The table below gives the minimum direct gaps of 8 crystals of space group Cm, calculated with TASK in GPAW. Before these calculations, the structures had been relaxed with r2SCAN, which is not the method used for the values here. Do not confuse the mean atomic mass with the calculated values. It is taken from the formula.

| crystal | mean atomic mass (u) | minimum direct gap (eV) |
|---|---|---|
| Ge2Sb2Se5 | 87 | 0.4 |
| Ge2Sb2S5 | 61 | 0.6 |
| Al3Ga5As8 | 64 | 1.9 |
| Ga2AsP | 61 | 2.2 |
| Ge2Sb2Te4Se | 109 | 0.6 |
| GeSnC2 | 54 | 2.6 |
| GaAuHg2Se3S | 117 | 0.5 |
| MgSiO3 | 20 | 3.4 |

As a rule, the crystals with a larger minimum direct gap have a lower mean atomic mass, though the rule is not strict. A counterexample is Al3Ga5As8, which has a larger minimum direct gap than Ge2Sb2S5 (1.9 eV against 0.6 eV) and still a mean atomic mass that is higher (64 u against 61 u). It helps to group the crystals. Those that contain selenium, 3 in all, have a mean minimum direct gap of 0.5 eV, while the others come to 2.1 eV.